**Comparing maximum zone-centre phonon frequency without LO shift, minimum optical phonon frequency and Young's modulus among crystals of space group Pm**

Using tblite 0.8.0 with GFN1-xTB, the maximum zone-centre phonon frequency without LO shift, minimum optical phonon frequency and Young's modulus were calculated for 12 crystals of space group Pm, and the results are gathered in the table.

```
crystal      max. phonon at Γ, no LO shift (cm⁻¹)  min. optical phonon at Γ (cm⁻¹)  Young's modulus (GPa)
TaSi5C6                                       788                           101.70                  254.1
ScGa3In4N8                                    563                            39.03                   81.2
Ge6SnPb                                       235                            19.29                   63.4
Ga3SbAs3P                                     334                            32.65                   79.1
AlGa2BiP4                                     401                            54.26                   76.0
Ga3BiN4                                       533                            62.57                   76.0
Al4Ga4SbP7                                    394                            34.67                   91.9
Al2Ga2SbAs3                                   347                            31.27                   66.9
Si5SnC6                                       835                           122.36                  307.8
Co3PdSi4                                      409                           106.19                  173.0
Ga8Sb2As3P3                                   323                            27.44                   76.0
Ga3SbN4                                       553                            64.13                   93.8
```

Of all entries, Si5SnC6 shows the highest maximum zone-centre phonon frequency without LO shift, 835 cm⁻¹, and Ge6SnPb the lowest, 235 cm⁻¹. Looking down the table, the crystals with a higher minimum optical phonon frequency mostly show a higher maximum zone-centre phonon frequency without LO shift as well. Still, there are departures from the trend, such as Co3PdSi4 and ScGa3In4N8. Here Co3PdSi4 has the higher minimum optical phonon frequency, at 106.19 cm⁻¹ against 39.03 cm⁻¹, while its maximum zone-centre phonon frequency without LO shift is lower, at 409 cm⁻¹ against 563 cm⁻¹. Splitting the table helps here: the 3 crystals that contain silicon average 677 cm⁻¹ in maximum zone-centre phonon frequency without LO shift, the remaining ones 409 cm⁻¹.